**Results for films that contain indium, electron affinity and minimum direct gap**

The table lists the electron affinity and minimum direct gap of 15 films that contain indium. All values were calculated with PBEsol in GPAW. A separate method, PBE, was used earlier to relax the structures.

| crystal | crystal structure | film | electron affinity (eV) | minimum direct gap (eV) |
|---|---|---|---|---|
| Ga2InN3(010) | Imm2 | 20.0 Å | 5.2 | 0.73 |
| InN(10-10) | wurtzite | 15.5 Å | 5.1 | 0.21 |
| AlIn2N3(100) | – | 10 Å, In at the surface | 4.5 | 0.77 |
| GaIn2SbP2(11-20) | P3m1 | 6.4 Å | 4.5 | 0.49 |
| GaIn2SbAs2(010) | Imm2 | 19.6 Å | 4.4 | 0.20 |
| LiInO2(001) | I4_1/amd | 9.5 Å | 4.3 | 1.47 |
| InBP2(11-20) | P3m1 | 7.3 Å | 4.3 | 0.95 |
| AgInTe2(110) | I-42d | 9.3 Å | 4.3 | 0.95 |
| In2AsP(11-20) | R3m | 8.6 Å | 4.1 | 0.96 |
| GaInSbP(11-20) | R3m | 8.6 Å | 3.9 | 0.89 |
| GaInP2(11-20) | P3m1 | 4.0 Å | 3.8 | 1.96 |
| GaIn2As3(100) | Imm2 | 4.3 Å | 3.6 | 1.75 |
| InP(10-10) | wurtzite | 3.6 Å | 3.5 | 1.91 |
| CsInI2(10-10) | P-3m1 | 9.0 Å | 2.7 | 2.60 |
| ScInN2(11-20) | – | 7 Å, Sc at the surface | 2.5 | 1.36 |

A tendency is seen between electron affinity and minimum direct gap. Where the electron affinity is larger, the minimum direct gap is mostly smaller. One exception is GaInP2(11-20) compared with ScInN2(11-20): GaInP2(11-20) has the larger electron affinity of the two (3.8 eV against 2.5 eV), yet its minimum direct gap is larger (1.96 eV against 1.36 eV). Ga2InN3(010) and GaIn2SbAs2(010) form a further exception. Electron affinity: 5.2 eV for Ga2InN3(010), 4.4 eV for GaIn2SbAs2(010). So the larger electron affinity belongs to Ga2InN3(010). Minimum direct gap: 0.73 eV for Ga2InN3(010), 0.20 eV for GaIn2SbAs2(010). Against the tendency, the minimum direct gap of Ga2InN3(010) is larger. Of all entries, the minimum direct gap of CsInI2(10-10) is largest (2.60 eV). That of GaIn2SbAs2(010) is smallest (0.20 eV). The crystals that contain antimony number 3. A mean minimum direct gap of 0.53 eV is found for them, against 1.30 eV for the rest.